# A table of mean nearest-neighbour distance and surface energy for films with (001) faces that contain palladium

The mean nearest-neighbour distance and surface energy of 9 films with (001) faces that contain palladium were calculated with PET-OMat-S in UPET, and the results are collected in the following table.

| crystal | crystal structure | film | mean nearest-neighbour distance (Å) | surface energy (J/m²) |
|---|---|---|---|---|
| Pd3Ir2(001) | Immm | 20.3 Å | 2.698 | 1.6 |
| Pd(001) | fcc | 7.8 Å | 2.772 | 1.5 |
| CoPdAs(001) | Pnma | 10.4 Å | 2.392 | 1.2 |
| CoPdSi2(001) | P2_1 | 9.2 Å | 2.353 | 1.1 |
| NiPdSiGe(001) | P2_1/m | 18.0 Å | 2.369 | 1.1 |
| Pd2SiGe(001) | P2_1 | 21.4 Å | 2.470 | 0.7 |
| PdSn4(001) | Ccce | 9.8 Å | 2.721 | 0.6 |
| PdSbS(001) | P2_13 | 12.5 Å | 2.507 | 0.4 |
| PdBi2(001) | C2/m | 11.2 Å | 2.832 | 0.3 |

The surface energy is highest for Pd3Ir2(001), at 1.6 J/m², and lowest for PdBi2(001), at 0.3 J/m². No clear connection between the mean nearest-neighbour distance and the surface energy can be read from these values.